Below are calculated values of the effective electron mass and band gap for 13 crystals that contain potassium. The method is LDA, and the program is SIESTA 5.4.2. The crystal structures had been relaxed with r2SCAN before these calculations. The mean atomic mass depends only on the formula, not on the calculations.

| crystal | electron mass (mₑ) | band gap (eV) | mean atomic mass (u) |
|---|---|---|---|
| KScAg4O4 (I-4m2) | 0.327 | 1.046 | 57.95 |
| KBiO2 (R-3m) | 0.340 | 0.837 | 70.02 |
| RbKNb2O6 (P4/mmm) | 0.361 | 1.337 | 40.64 |
| K2TaNbO6 (Fm-3m) | 0.372 | 1.637 | 44.80 |
| K3LiO2 (Pn-3m) | 0.408 | 1.571 | 26.04 |
| KNaLi6Pb2O8 (P1) | 0.421 | 1.555 | 35.90 |
| K3SbS4 (I-43m) | 0.449 | 2.066 | 45.91 |
| K3SbO4 (P-43n) | 0.463 | 2.615 | 37.88 |
| K6Si2O7 (P2_1/c) | 0.468 | 3.499 | 26.85 |
| CsKGe2Br6 (Pm) | 0.561 | 2.937 | 79.67 |
| K3PCl6 (Fm-3m) | 0.592 | 2.856 | 36.10 |
| K3SbCl6 (Fm-3m) | 0.615 | 3.209 | 45.18 |
| K2GePbO4 (C2) | 1.233 | 2.761 | 52.75 |

Most crystals with a larger band gap also have a larger effective electron mass. The rule is not strict. The tendency fails for K6Si2O7 and K2GePbO4. Of the two, K6Si2O7 has the larger band gap, with 3.499 eV against 2.761 eV. But the effective electron mass of K6Si2O7 is smaller: 0.468 mₑ against 1.233 mₑ. At the top of the range in effective electron mass stands K2GePbO4, with 1.233 mₑ. At the bottom stands KScAg4O4, with 0.327 mₑ.

These calculations do not show whether all of these crystals can be made. Some exist only on paper.